### Crystals of space group R3m: minimum optical phonon frequency, basal-plane lattice thermal conductivity at 300 K and density

I ran r2SCAN calculations in the unnamed plane-wave code for 7 crystals of space group R3m, and the table collects the resulting minimum optical phonon frequency, basal-plane lattice thermal conductivity at 300 K and density. The mean atomic mass is not a result of the calculations. I read it off the formula.

\begin{tabular}{lrrrr}
\hline
crystal & min. optical phonon at Γ (cm⁻¹) & mean atomic mass (u) & basal-plane lattice thermal conductivity at 300 K (W/(m K)) & density (g/cm³) \\
\hline
HfGe2N4 & 93.34 & 54.25 & 4.86 & 8.040 \\
GeTe & 106.26 & 100.11 & 4.31 & 5.940 \\
Ge2SiN4 & 152.93 & 32.77 & 43.61 & 5.828 \\
Zn2TeS & 54.85 & 72.60 & 10.26 & 5.034 \\
AlGa3As2P2 & 58.35 & 55.99 & 42.40 & 4.319 \\
Al2In3P5 & 44.17 & 55.33 & 35.38 & 3.898 \\
Si7Sn & 64.85 & 39.41 & 63.36 & 3.003 \\
\hline
\end{tabular}

If I sort the table by basal-plane lattice thermal conductivity at 300 K, Si7Sn comes out on top at 63.36 W/(m K) and GeTe at the bottom at 4.31 W/(m K). Crystals with a higher mean atomic mass mostly turn out to have a lower basal-plane lattice thermal conductivity at 300 K. The tendency does not hold for AlGa3As2P2 compared with HfGe2N4. Although the mean atomic mass of AlGa3As2P2 is higher (55.99 u against 54.25 u), its basal-plane lattice thermal conductivity at 300 K, 42.40 W/(m K), is higher than the 4.86 W/(m K) of HfGe2N4. I find HfGe2N4 and Al2In3P5 close in mean atomic mass (54.25 u and 55.33 u) but well apart in basal-plane lattice thermal conductivity at 300 K (4.86 W/(m K) and 35.38 W/(m K)).